Results for the defect formation energy, maximum shift of a host atom, outward shift of the neighbours and gap between filled and empty levels of point defects in crystals that contain oxygen

The table lists the defect formation energy, maximum shift of a host atom, outward shift of the neighbours and gap between filled and empty levels of 7 point defects in crystals that contain oxygen, calculated with PBEsol in VASP 6.6.1.

```json
[
  {"crystal": "LaYAl2O6", "crystal structure": "R32", "defect": "Y-on-La antisite, cell of 40 atoms", "defect formation energy (eV)": 0.03, "max. shift of a host atom (Å)": 0.1, "mean outward shift of neighbours (Å)": -0.10, "gap between filled and empty levels (eV)": 4.656},
  {"crystal": "CaCO3", "crystal structure": "R-3c", "defect": "O vacancy, cell of 29 atoms", "defect formation energy (eV)": 4.96, "max. shift of a host atom (Å)": 0.3, "mean outward shift of neighbours (Å)": -0.30, "gap between filled and empty levels (eV)": 3.162},
  {"crystal": "SiSn3O8", "crystal structure": "Immm", "defect": "O vacancy (next to 1 Si and 2 Sn), cell of 35 atoms", "defect formation energy (eV)": 3.57, "max. shift of a host atom (Å)": 0.2, "mean outward shift of neighbours (Å)": -0.05, "gap between filled and empty levels (eV)": 1.531},
  {"crystal": "MnNiO3", "crystal structure": "R-3", "defect": "O vacancy, cell of 39 atoms", "defect formation energy (eV)": 3.55, "max. shift of a host atom (Å)": 0.1, "mean outward shift of neighbours (Å)": 0.00, "gap between filled and empty levels (eV)": 0.000},
  {"crystal": "GaInCu2O4", "crystal structure": "P-3m1", "defect": "In vacancy, cell of 31 atoms", "defect formation energy (eV)": 5.59, "max. shift of a host atom (Å)": 0.2, "mean outward shift of neighbours (Å)": 0.12, "gap between filled and empty levels (eV)": 0.000},
  {"crystal": "HfTiGe2O8", "crystal structure": "Immm", "defect": "O vacancy (next to 2 Ge and 1 Ti), cell of 35 atoms", "defect formation energy (eV)": 4.45, "max. shift of a host atom (Å)": 0.2, "mean outward shift of neighbours (Å)": 0.08, "gap between filled and empty levels (eV)": 0.000},
  {"crystal": "HfSiO4", "crystal structure": "Cmmm", "defect": "Si vacancy, cell of 23 atoms", "defect formation energy (eV)": 12.44, "max. shift of a host atom (Å)": 0.5, "mean outward shift of neighbours (Å)": 0.33, "gap between filled and empty levels (eV)": 0.000}
]
```

Crystals with a larger outward shift of the neighbours mostly showed a smaller gap between filled and empty levels. The comparison of the Y-on-La antisite in LaYAl2O6 with the O vacancy in CaCO3 ran counter to this: an outward shift of the neighbours of -0.10 Å against -0.30 Å came with a gap between filled and empty levels of 4.656 eV against 3.162 eV, so the gap between filled and empty levels of the Y-on-La antisite in LaYAl2O6 was larger. The extremes of the outward shift of the neighbours were 0.33 Å for the Si vacancy in HfSiO4 and -0.30 Å for the O vacancy in CaCO3.

The defects were treated as neutral, and their energies refer to atoms exchanged with the pure elements.